Computed band gap and mean nearest-neighbour distance of crystals that contain strontium

The table below lists the band gap and mean nearest-neighbour distance of 6 crystals that contain strontium. All values were calculated with r2SCAN in the unnamed plane-wave code.

| crystal | structure | band gap (eV) | mean nearest-neighbour distance (Å) |
|---|---|---|---|
| RbSrCO3F | P-6m2 | 4.8 | 1.8467 |
| Sr2HfTiO6 | I4/m | 3.2 | 2.1057 |
| SrNb2PbO6 | P4/mmm | 0.0 | 2.1845 |
| BaSr2Pt3Sb3 | R32 | 0.0 | 2.9131 |
| SrCa5 | C2/m | 0.0 | 3.9590 |
| Sr2CaRu3O9 | P4/mmm | 0.0 | 2.1167 |

A larger mean nearest-neighbour distance is, for the most part, accompanied by a smaller band gap. For Sr2HfTiO6 the mean nearest-neighbour distance is 2.1057 Å and for Sr2CaRu3O9 it is 2.1167 Å, almost the same value, while the band gap amounts to 3.2 eV for the former and 0.0 eV for the latter.